Crystals of space group P3m1: volume per atom and density

The table lists the volume per atom and density of 9 crystals of space group P3m1. All values were calculated with PBEsol in GPAW 26.7.0.

| crystal | volume per atom (Å³) | density (g/cm³) |
|---|---|---|
| Al6CoPt3 | 15.3 | 8.741 |
| Si5Ge2Sn | 22.2 | 3.773 |
| MnZnS2 | 20.2 | 3.783 |
| Al2AsN | 16.0 | 3.713 |
| Al3In3As2N4 | 16.7 | 5.238 |
| MgZn3Se2S2 | 21.6 | 4.248 |
| CaSn2BiAs | 30.0 | 6.215 |
| In3Cd5 | 22.6 | 8.326 |
| Ni3PtSiPb | 14.1 | 11.943 |

There is no obvious link between the volume per atom and the density here. Mean atomic mass over volume per atom gives the density. Using u and Å³, a factor of 1.6605 turns this into g/cm³. Si5Ge2Sn and In3Cd5 have nearly the same volume per atom (22.2 Å³ and 22.6 Å³) but clearly different density (3.773 g/cm³ and 8.326 g/cm³).